Calculated electronic permittivity, volume per atom, isotopically pure lattice thermal conductivity at 300 K and transverse speed of sound of crystals that contain nitrogen

The table covers 6 crystals that contain nitrogen. Its columns give the electronic permittivity, volume per atom, isotopically pure lattice thermal conductivity at 300 K and transverse speed of sound, as calculated with PBEsol in VASP.

```
crystal            electronic relative permittivity  volume per atom (Å³)  lattice thermal conductivity at 300 K, single isotopes (W/(m K))  transverse speed of sound (km/s)
AlGaB2N4 (R3m)                                  5.1                   8.4                                                             30.24                             5.611
Si3N4 (I-43d)                                   4.7                   9.6                                                            194.88                             6.501
ScAlGaN3 (P3m1)                                 8.0                   9.7                                                             10.08                             5.204
YScAl2N4 (R-3m)                                 8.3                  10.5                                                              9.21                             5.159
MgAl2GeN4 (I-4)                                 4.9                  11.1                                                             92.58                             5.112
ScAl2GaN4 (P-42m)                               5.7                  11.6                                                             64.90                             4.376
```

The transverse speed of sound ranges from 4.376 km/s for ScAl2GaN4 to 6.501 km/s for Si3N4. Most crystals with a larger volume per atom show a lower transverse speed of sound.

Si3N4 and AlGaB2N4 are an exception. Si3N4 has the larger volume per atom (9.6 Å³ against 8.4 Å³). Yet its transverse speed of sound is higher, at 6.501 km/s against 5.611 km/s. The table holds 3 crystals that contain scandium. The mean transverse speed of sound is 4.913 km/s for these and 5.741 km/s for the rest.

Calculations of this kind do not show whether all of these crystals can be made. Some of them exist only on paper.